Calculated band gap and mean nearest-neighbour distance for crystals that contain oxygen

Below are band gap and mean nearest-neighbour distance of 9 crystals that contain oxygen. All values were calculated in CP2K with PBE.

```
crystal            band gap (eV)  mean nearest-neighbour distance (Å)
Lu2YBiO6 (P4/mmm)           0.00                                 2.27
BaPbSO2 (P4/mmm)            0.00                                 2.51
CdSnO3 (Pnma)               0.44                                 2.15
Zn4SnO5 (I-4)               1.05                                 2.05
HfTiO4 (P-4m2)              2.37                                 1.98
V2CdO6 (C2/m)               2.47                                 1.78
HfZnO2F2 (R3m)              3.52                                 2.13
Na2TaNbO6 (C2)              3.84                                 2.05
HfTiO4 (F-43m)              3.93                                 1.84
```

As the mean nearest-neighbour distance rises, the band gap mostly falls. The trend does not hold for HfZnO2F2 and HfTiO4 (P-4m2). HfZnO2F2 has the larger mean nearest-neighbour distance, 2.13 Å against 1.98 Å, but its band gap is larger, 3.52 eV against 2.37 eV. Although CdSnO3 and HfZnO2F2 have almost equal mean nearest-neighbour distance (2.15 Å, 2.13 Å), the band gap is 0.44 eV for CdSnO3 and 3.52 eV for HfZnO2F2. Band gaps calculated with PBE are usually smaller than measured ones.